### Density of states near the Fermi level and work function of films that contain copper: calculated values

The table below lists the density of states near the Fermi level and work function of 7 films that contain copper. All values were calculated with RPBE in GPAW. The atomic positions and cell shapes were taken from earlier relaxations carried out with PBE.

| crystal | crystal structure | film | DOS within 0.2 eV of the Fermi level (states/eV per atom) | work function (eV) |
|---|---|---|---|---|
| Co5Cu2(001) | – | 12 Å, Cu at the surface | 1.020 | 3.9 |
| Co2Cu(100) | C2/m | 9.0 Å | 0.937 | 4.3 |
| CuF2(001) | P2_1/c | 9.4 Å | 0.805 | 7.1 |
| CuO(101) | P4_2/mmc | 5.1 Å | 0.700 | 4.9 |
| GaCoCuAs(010) | Pmn2_1 | 11.5 Å | 0.628 | 4.3 |
| Cu2Pt(110) | Immm | 10.9 Å | 0.414 | 4.9 |
| ZnCu4(110) | I4/m | 12.3 Å | 0.316 | 4.1 |

In the present set, the density of states near the Fermi level offers no clear indication of the work function. The density of states near the Fermi level ranges from 0.316 states/eV per atom for ZnCu4(110) to 1.020 states/eV per atom for Co5Cu2(001).